**Calculated formation energy, band gap on the k-point mesh and volume per atom of crystals of space group Cmce**

The table lists the formation energy, band gap on the k-point mesh and volume per atom of 10 crystals of space group Cmce, calculated with PBE+U in VASP. Gaps under 0.1 eV are given as zero. Of the quantities in the table, the mean atomic mass alone is fixed by the formula and is not a calculated result.

```
crystal,mean atomic mass (u),formation energy (eV/atom),gap on the k-point mesh (eV),volume per atom (Å³)
Li2Mn2SnO6,31,-2.10,2.2,11.69
Y2MnO4,42,-3.23,1.7,13.79
Sr4Co2O7,45,-2.45,0.9,14.27
Sr4Cr2O7,44,-2.79,1.5,14.80
Sr2Lu2MnO6,61,-3.07,0.0,15.73
BaNaFeO3,44,-2.16,2.7,17.80
Eu2Al2GaGe4,80,-0.36,0.0,21.29
Cs2MnO3,61,-1.78,0.8,23.10
Eu2Ge4Sn3,106,-0.25,0.0,25.86
Sr2EuAlBi3,140,-0.71,0.3,36.79
```

A higher mean atomic mass is, for most entries, accompanied by a larger volume per atom. Sr4Co2O7 and BaNaFeO3 run counter to this tendency. With 45 u, Sr4Co2O7 has a higher mean atomic mass than BaNaFeO3 with 44 u, but a smaller volume per atom: 14.27 Å³ compared with 17.80 Å³. Separating the 7 crystals that contain oxygen from the others gives mean volumes per atom of 15.88 Å³ and 27.98 Å³, respectively. The largest volume per atom in the table belongs to Sr2EuAlBi3 (36.79 Å³), the smallest volume per atom to Li2Mn2SnO6 (11.69 Å³).